The table below gives the outward shift of the neighbours and maximum shift of a host atom for 15 point defects in crystals that contain titanium, all of them calculated with GFN1-xTB in tblite 0.8.0.

| crystal | crystal structure | defect | mean outward shift of neighbours (Å) | max. shift of a host atom (Å) |
|---|---|---|---|---|
| HfTi4C2N3 | Cm | N vacancy (site 1 of 3), cell of 29 atoms | −0.020 | 0.070 |
| ZrTi5N6 | C2/m | Ti vacancy (site 2 of 3), cell of 35 atoms | 0.116 | 0.170 |
| TiO | P-62m | Ti vacancy (3-fold site), cell of 35 atoms | 0.067 | 0.067 |
| HfTi4N5 | C2/m | N vacancy (next to 1 Hf and 5 Ti), cell of 29 atoms | −0.064 | 0.107 |
| Ti3CN2 | Immm | N-on-C antisite, cell of 30 atoms | 0.004 | 0.042 |
| Ti4C3N | R-3m | Ti vacancy (next to 6 C), cell of 31 atoms | 0.075 | 0.078 |
| Ti4MoN5 | C2/m | Ti vacancy (site 2 of 2), cell of 29 atoms | 0.125 | 0.204 |
| Ti4VCrC4 | C2/m | Cr-on-Ti antisite (site 1 of 2), cell of 30 atoms | −0.028 | 0.058 |
| HfTi3N4 | Pmmm | N vacancy (site 2 of 3), cell of 31 atoms | −0.073 | 0.183 |
| Ti4CN3 | R-3m | N vacancy (site 1 of 2), cell of 31 atoms | −0.033 | 0.050 |
| Ti4C3 | C2/m | C vacancy (5-fold site), +3% biaxial strain in the (10-10) plane, cell of 27 atoms | −0.071 | 0.604 |
| Ti5CN4 | R-3m | N vacancy (site 2 of 2), cell of 39 atoms | −0.043 | 0.053 |
| TiC | R-3m | Ti vacancy, +3% biaxial strain in the (111) plane, cell of 31 atoms | 0.084 | 0.085 |
| HfTi3C2N2 | Pmm2 | Hf vacancy, cell of 31 atoms | 0.036 | 0.080 |
| Ti2CN | R-3m | Ti vacancy (next to 3 C and 3 N), cell of 31 atoms | 0.088 | 0.101 |

I find the largest maximum shift of a host atom for the C vacancy in Ti4C3 (0.604 Å) and the smallest maximum shift of a host atom for the N-on-C antisite in Ti3CN2 (0.042 Å). Knowing the maximum shift of a host atom of a crystal here gives no clear indication of its outward shift of the neighbours.